**Ionisation energy and electron affinity computed for films with (010) faces that contain tin**

The table lists 15 films with (010) faces that contain tin with their ionisation energy and electron affinity. Every value comes from my PBE calculations in GPAW 26.7.0.

```
crystal           crystal structure                    film  ionisation energy (eV)  electron affinity (eV)
Ba2Sn(010)                     Pnma                  11.4 Å                   2.441                    2.23
TiSnPb2O6(010)                 Amm2                  16.0 Å                   5.311                    3.26
Si4GeSn(010)                   Imm2         6.1 Å, H-capped                   4.615                    3.52
SnPbTe2(010)                   C2/m                   9.2 Å                   4.368                    3.66
GeSn2Te2Se(010)              P2_1/m                   4.3 Å                   4.661                    3.83
Ge2SnTe2Se(010)                  Cm                   8.5 Å                   4.721                    3.97
Zr2SnO6(010)                      –  8 Å, Sn at the surface                   5.846                    4.15
Ge2Sn2Te3Se(010)                 Cm                   6.5 Å                   4.799                    4.16
Ge4SnTe4S(010)                   Cm                   6.3 Å                   4.907                    4.24
Si3Ge4Sn2C(010)                  Cm                   3.9 Å                   4.905                    4.24
Si2Ge2SnC(010)                   Cm                   7.4 Å                   4.582                    4.28
Ge2SnTe3(010)                    Cm                   6.5 Å                   4.770                    4.31
GeSn(010)                      Imm2         7.2 Å, H-capped                   4.553                    4.46
Si3Ge3SnC(010)                   Cm                   7.6 Å                   4.503                    4.49
ZnAg2SnO4(010)                 C2/m                   6.4 Å                   5.409                    4.96
```

The electron affinity ranges from 2.23 eV for Ba2Sn(010) up to 4.96 eV for ZnAg2SnO4(010). I looked for a trend between ionisation energy and electron affinity, but the values look scattered. Although TiSnPb2O6(010) and ZnAg2SnO4(010) are about level in ionisation energy, at 5.311 eV and 5.409 eV, they are well apart in electron affinity, at 3.26 eV and 4.96 eV.